The table lists the minimum direct gaps of 16 crystals that contain cadmium, calculated with revPBE in GPAW 26.7.0. Before these calculations, all structures had been relaxed with PBEsol. Unlike the other columns, the mean atomic mass requires no calculation beyond the formula.

| crystal | structure | mean atomic mass (u) | minimum direct gap (eV) |
|---|---|---|---|
| CdTe | wurtzite | 120.00 | 0.92 |
| Cd8Te3Se5 | P3m1 | 104.81 | 0.27 |
| Cd2As3I | C2/c | 96.08 | 1.22 |
| CdPbS2 | R-3m | 95.93 | 1.19 |
| CdS | wurtzite | 72.23 | 1.35 |
| ZnCdSeS | P3m1 | 72.21 | 0.70 |
| MgCd2AsP | P3m1 | 71.00 | 0.31 |
| Mg2ZnCdSe4 | C2/m | 67.79 | 0.60 |
| CdZnS2 | P3m1 | 60.48 | 1.51 |
| AlCdSbS4 | I-4 | 55.63 | 1.55 |
| ZnCd3F8 | Cmmm | 46.22 | 3.02 |
| Cd2SeSO6 | Pm | 43.18 | 3.39 |
| Mg2ZnCdO4 | C2/m | 36.30 | 2.36 |
| V2CdO6 | C2/m | 34.48 | 2.24 |
| CdGeH2O4 | Pm | 31.38 | 1.48 |
| LiCdPO4 | Pnma | 30.62 | 3.55 |

- In general, the mean atomic mass is lower where the minimum direct gap is larger.
- Cd2As3I and MgCd2AsP run against this tendency. The minimum direct gap is 1.22 eV for Cd2As3I and 0.31 eV for MgCd2AsP, but the mean atomic mass of Cd2As3I, 96.08 u, is higher than that of MgCd2AsP, 71.00 u.
- ZnCd3F8 is also an exception: its minimum direct gap is larger than that of CdGeH2O4 (3.02 eV against 1.48 eV), yet its mean atomic mass is higher (46.22 u against 31.38 u).
- Of the crystals in the table, 5 contain oxygen. Their mean minimum direct gap is 2.60 eV, while the others average 1.15 eV.